Listed below are 15 point defects in crystals that contain sulfur together with their change in volume per atom and distance to the site's neighbours. These quantities were computed with MACE-MPA-0, and the calculations were run in MACE 0.3.16.

| crystal | crystal structure | defect | change in volume (%) | mean distance to neighbours (Å) |
|---|---|---|---|---|
| KFeS2 | C2/c | Sb-doped, cell of 32 atoms | 2.34 | 2.442 |
| In2CS | R3m | 25% As | 7.10 | 2.590 |
| CuInS2 | I-42d | C-doped, cell of 32 atoms | -2.92 | 2.034 |
| Ga2CS | P3m1 | 12.5% Cd, +2% biaxial strain in the (0001) plane | 2.15 | 2.290 |
| Ti3SeS2 | P-6m2 | 8.33% V | -0.66 | 2.519 |
| MgBe4Se4S | Imm2 | Br-doped, cell of 50 atoms | 1.08 | 2.684 |
| MgS | P6_3mc | P-doped, cell of 48 atoms | 0.75 | 2.508 |
| ZnS | zinc blende | 12.5% Rh | 0.53 | 2.370 |
| NbPbS2 | P6_3/mmc | 6.25% Se | 0.79 | 2.612 |
| LiHS | Pmc2_1 | Sb-doped, cell of 24 atoms | 5.21 | 1.755 |
| YS2 | C2/m | Hf-doped, cell of 24 atoms | -2.24 | 2.660 |
| CuS | P6_3/mmc | 5.56% Br | 1.88 | 2.634 |
| Mg3SeS2 | P3m1 | Bi-doped, cell of 24 atoms | 4.55 | 2.754 |
| AgCSN | Pnnm | 6.25% Se | 0.57 | 1.823 |
| TiS | WC type | Sn-doped, cell of 36 atoms | 2.11 | 2.673 |

The change in volume per atom does not follow the distance to the site's neighbours in any recognizable way across the crystals listed. For Hf-doped YS2 the distance to the site's neighbours is 2.660 Å and for Sn-doped TiS it is 2.673 Å, almost the same value, while the change in volume per atom amounts to -2.24 % for the former and 2.11 % for the latter.